**Project table of crystals that contain aluminium with formation energy, volume per atom and band gap**

The table below lists the formation energy, volume per atom and band gap of 11 crystals that contain aluminium, all calculated with r2SCAN in VASP 6.6.1. Whether all of these crystals can be made is not something these calculations reveal. Some of them exist only on paper.

```
crystal      structure  formation energy (eV/atom)  volume per atom (Å³)  band gap (eV)
ScAlCdTe2S2         C2                     -1.0557                 30.05           2.02
AlInAg2Se4        P2_1                     -0.5477                 26.55           0.00
AlGaTeS2          Imm2                     -0.8729                 25.83           2.35
Al5GeSn2          P3m1                      0.2063                 22.56           0.00
BaZrAl8           C2/m                     -0.1606                 20.72           0.00
Al4Cu           I4/mmm                     -0.0725                 14.77           0.00
Al8Cu3Ru          C222                     -0.2313                 14.72           0.00
YAlIn2N4           I-4                     -0.8500                 14.71           1.55
Al2Ni             C2/m                     -0.2914                 13.25           0.00
Al3BP2N2         P-4m2                     -0.9075                 12.85           0.70
CaAl2SnO6          R32                     -2.7847                  9.98           1.66
```

The largest volume per atom belongs to ScAlCdTe2S2, with 30.05 Å³, and the smallest volume per atom to CaAl2SnO6, with 9.98 Å³. In this table, the volume per atom and the formation energy show no clear relation to each other.